### Elastic constant C11 and lattice parameter a computed for crystals with the wurtzite structure

For 9 crystals with the wurtzite structure, the table gives the elastic constant C11 and lattice parameter a as calculated in VASP 6.6.1 at the HSE06 level.

```
crystal,C11 (GPa),a (Å)
CdSe,74,4.3494
CdS,86,4.1730
MgS,91,4.0262
InP,118,4.1648
ZnS,119,3.8351
GaP,173,3.8485
ZnO,213,3.2584
GaN,367,3.1850
AlN,411,3.1038
```

Compared pair by pair, the crystal whose elastic constant C11 is higher usually has the smaller lattice parameter a. InP and MgS go against this tendency. InP has the higher elastic constant C11 (118 GPa against 91 GPa), yet its lattice parameter a is larger: 4.1648 Å against 4.0262 Å. The mean elastic constant C11 is 99 GPa among the 3 crystals that contain sulfur and 226 GPa among the rest.